# Crystals of space group P3m1: calculated mean nearest-neighbour distance and formation energy

We report the mean nearest-neighbour distance and formation energy of 19 crystals of space group P3m1, calculated at the PBE level with VASP. The column for mean atomic mass is taken from the formula and is not a result of the calculations.

```
crystal     mean nearest-neighbour distance (Å)  mean atomic mass (u)  formation energy (eV/atom)
HfTa3P2C2                                2.3746                 100.9                       -0.52
Al2Ga2SbN3                               2.0418                  44.6                       -0.64
HgMoSbN                                  2.2514                 108.1                        0.56
NiPdRuSi6                                2.4007                  48.3                       -0.29
Zn3Cd2SnO6                               2.0661                  53.0                       -1.15
GaBiN2                                   2.0789                  76.7                        0.33
TiVCrN3                                  2.0679                  32.1                       -1.05
LiAlO2                                   1.7829                  16.5                       -2.50
AlGa5Sb3P3                               2.4811                  69.5                       -0.22
Zr2GeSn                                  2.8445                  93.4                       -0.03
Si7PbC8                                  1.9088                  31.2                        0.07
CoCuPt                                   2.5696                 105.9                        0.03
LiScS2                                   2.4177                  29.0                       -1.55
AlGaIn2Sb4                               2.7573                 101.7                       -0.11
MgHg3O4                                  2.1448                  86.3                       -0.75
MgZn2SnO4                                2.0372                  42.2                       -1.58
Sc2Al5BN8                                1.8658                  21.7                       -1.22
Hg8Te3SeS4                               2.6565                 137.2                       -0.11
ZrHf2CN2                                 2.2658                  81.4                       -1.54
```

- Values of the mean nearest-neighbour distance range from 1.7829 Å for LiAlO2 to 2.8445 Å for Zr2GeSn.
- A higher mean atomic mass is, for the most part, accompanied by a larger mean nearest-neighbour distance.
- Zn3Cd2SnO6 and LiScS2 run counter to this tendency. The mean atomic mass of Zn3Cd2SnO6 (53.0 u) exceeds that of LiScS2 (29.0 u), whereas the mean nearest-neighbour distance of Zn3Cd2SnO6 (2.0661 Å) is smaller than that of LiScS2 (2.4177 Å).